## Crystals that contain lead: maximum zone-centre phonon frequency without LO shift, volume per atom and density

Here we report the maximum zone-centre phonon frequency without LO shift, volume per atom and density for 17 crystals that contain lead, all calculated with PET-MAD-S 1.6 using UPET.

| crystal | structure | max. phonon at Γ, no LO shift (cm⁻¹) | volume per atom (Å³) | density (g/cm³) |
|---|---|---|---|---|
| CsPbIBr2 | Amm2 | 92.48 | 44.75 | 4.652 |
| PbTe | rock salt | 34.43 | 35.15 | 7.909 |
| SnPbTe2 | P4/mmm | 68.00 | 33.88 | 7.121 |
| In2Pb | antifluorite | 89.91 | 33.03 | 7.321 |
| GePb2 | fluorite | 91.27 | 30.69 | 8.785 |
| SiGe4Pb3 | P-43m | 329.21 | 29.18 | 6.688 |
| Na8Li3InPb4 | P-6m2 | 257.26 | 28.60 | 4.167 |
| YGe2Pb2 | P-3m1 | 191.92 | 28.57 | 7.538 |
| PtPb3TeSe3 | P4/mmm | 128.59 | 27.50 | 8.915 |
| LiPbP | P4_2/mmc | 590.20 | 26.17 | 5.184 |
| Zn2PbSeS2 | P3m1 | 312.36 | 24.95 | 5.336 |
| ScAuPb2 | Heusler | 104.86 | 24.25 | 11.237 |
| ZnCu2PbSe2S2 | Fmm2 | 285.73 | 22.28 | 5.791 |
| Zn6HgPbS8 | P3m1 | 339.48 | 21.78 | 5.034 |
| Li2MgPb | Heusler | 324.65 | 19.35 | 5.266 |
| WPbO5 | Pm | 844.28 | 13.80 | 8.095 |
| Si3PbC4 | Pmm2 | 852.70 | 12.06 | 5.842 |

Crystals with a higher maximum zone-centre phonon frequency without LO shift mostly have a smaller volume per atom. Compare SiGe4Pb3 with ScAuPb2: SiGe4Pb3 has a higher maximum zone-centre phonon frequency without LO shift (329.21 cm⁻¹ against 104.86 cm⁻¹), and still its volume per atom is larger (29.18 Å³ against 24.25 Å³). One more exception comes from LiPbP and ZnCu2PbSe2S2. Although LiPbP has the higher maximum zone-centre phonon frequency without LO shift, 590.20 cm⁻¹ compared with 285.73 cm⁻¹, its volume per atom of 26.17 Å³ is larger than the 22.28 Å³ of ZnCu2PbSe2S2. For the 3 crystals that contain tellurium, the maximum zone-centre phonon frequency without LO shift averages 77.01 cm⁻¹, compared with 336.17 cm⁻¹ for the rest. CsPbIBr2 and GePb2 match closely in maximum zone-centre phonon frequency without LO shift (92.48 cm⁻¹ against 91.27 cm⁻¹) and still differ clearly in volume per atom (44.75 Å³ against 30.69 Å³).